Crystals of space group Pmmn and their longitudinal speed of sound, Poisson's ratio and transverse speed of sound

This table covers longitudinal speed of sound, Poisson's ratio and transverse speed of sound for 9 crystals of space group Pmmn. The numbers come from calculations. They were run in UPET with PET-OMAD-S. The mean atomic mass comes straight from the chemical formula. It is not part of the calculations.

| crystal | mean atomic mass (u) | longitudinal speed of sound (km/s) | Poisson's ratio | transverse speed of sound (km/s) |
|---|---|---|---|---|
| ZrTiC2 | 40.78 | 8.58 | 0.22 | 5.1 |
| RuC2 | 41.70 | 8.02 | 0.27 | 4.5 |
| WMoSi4 | 65.36 | 7.24 | 0.19 | 4.5 |
| Nb2O5 | 37.97 | 6.99 | 0.35 | 3.3 |
| ZrHfN2 | 74.43 | 6.38 | 0.24 | 3.7 |
| AlNi | 42.84 | 6.28 | 0.32 | 3.2 |
| MgCdO2 | 42.18 | 6.13 | 0.29 | 3.3 |
| Al4CuIr | 60.62 | 5.04 | 0.34 | 2.5 |
| V2O5 | 25.98 | 5.00 | 0.27 | 2.8 |

Nb2O5 has the highest Poisson's ratio in the table, at 0.35. WMoSi4 has the lowest, at 0.19. Compare the transverse speed of sound with the Poisson's ratio. Crystals with a higher transverse speed of sound mostly have a lower Poisson's ratio. This is a tendency, not a rule. An exception is Nb2O5 compared with V2O5. Its transverse speed of sound is higher: 3.3 km/s versus 2.8 km/s. Its Poisson's ratio is higher: 0.35 versus 0.27.